For each of 9 point defects in crystals that contain titanium, the distance to the site's neighbours and change in volume per atom were calculated with PET-MAD-S 1.6 in UPET and entered in the table below.

| crystal | crystal structure | defect | mean distance to neighbours (Å) | change in volume (%) |
|---|---|---|---|---|
| Ti3C2F | P-4m2 | 12.5% N | 2.176 | -0.86 |
| Ti2Nb2CN3 | I4/mmm | W-doped, cell of 32 atoms | 2.150 | -0.75 |
| TiMoC | P3m1 | N-doped, cell of 27 atoms | 2.107 | -0.41 |
| Ti2Al9Ni2Cu2 | P3m1 | 16.7% Co | 2.608 | -0.06 |
| Ti4AlN5 | R-3m | 6.67% O | 2.202 | 0.06 |
| TiMo3N4 | P-6m2 | O-doped, +1.5% biaxial strain in the (0001) plane, cell of 32 atoms | 2.279 | 0.14 |
| TiTaC | Imma | Sc-doped, cell of 24 atoms | 2.261 | 1.33 |
| Ti2AlNi2Sb | R3m | Zr-doped, cell of 24 atoms | 2.790 | 1.59 |
| TiMo7N8 | P3m1 | P-doped, cell of 32 atoms | 2.366 | 3.42 |

Zr-doped Ti2AlNi2Sb shows the largest distance to the site's neighbours in the table (2.790 Å), N-doped TiMoC the smallest (2.107 Å). Sorting the table by change in volume per atom shows the distance to the site's neighbours increasing for the most part. A departure from this is found for Sc-doped TiTaC and Ti2Al9Ni2Cu2 with 16.7% Co. Although the change in volume per atom of Sc-doped TiTaC is larger (1.33 % versus -0.06 %), its distance to the site's neighbours is smaller (2.261 Å versus 2.608 Å). N-doped TiMoC and Ti3C2F with 12.5% N likewise depart from the tendency. With -0.41 % against -0.86 %, N-doped TiMoC has the larger change in volume per atom, but its distance to the site's neighbours (2.107 Å) is smaller than that of Ti3C2F with 12.5% N (2.176 Å). Dividing the table by whether the crystals contain aluminium gives a mean distance to the site's neighbours of 2.533 Å for the 3 that do and 2.223 Å for those that do not.